The volume per atom and minimum direct gap of crystals of space group Pm from calculations

We use VASP 6.6.1 with rev-vdW-DF2 to calculate the volume per atom and minimum direct gap of 18 crystals of space group Pm. The table shows the results.

```
crystal	volume per atom (Å³)	minimum direct gap (eV)
In8Se7S	29.46	0.2
Ge8Te2Se3S3	23.80	0.4
Sc2Sb2Te3Se3	28.22	0.5
Sn8Te3Se4S	28.95	0.6
Ge3PbTe4	29.50	0.6
Ge5Sn3TeSe7	25.60	0.6
Hf2Se3S	24.17	0.6
Ge3SnAsS2Cl	23.58	0.6
MoTeS	21.77	0.7
PtSnSe2S2	22.00	0.7
ScB3N4	8.18	0.9
WMoTe2Se2	23.41	1.1
Ge4SeS3	21.51	1.2
ZrHfSn2S8	22.79	1.2
W3MoSeS7	18.29	1.5
Zn3SnS4	24.11	2.1
AlBN2	9.53	3.1
Li2C2SN2O	15.02	4.4
```

Of all the crystals here, Li2C2SN2O shows the largest minimum direct gap, at 4.4 eV, while In8Se7S shows the smallest minimum direct gap, at 0.2 eV. Crystals with a larger volume per atom tend to have a smaller minimum direct gap. Compared with MoTeS, Zn3SnS4 goes against the trend. It has a larger volume per atom, 24.11 Å³ instead of 21.77 Å³, and still its minimum direct gap of 2.1 eV is larger than the 0.7 eV of MoTeS. The same happens with Sn8Te3Se4S and Ge8Te2Se3S3. Sn8Te3Se4S has the larger volume per atom, at 28.95 Å³ compared with 23.80 Å³ for Ge8Te2Se3S3, but its minimum direct gap is larger, at 0.6 eV against 0.4 eV. If we split the table, the 3 crystals that contain nitrogen reach a mean minimum direct gap of 2.8 eV, and the rest reach 0.8 eV.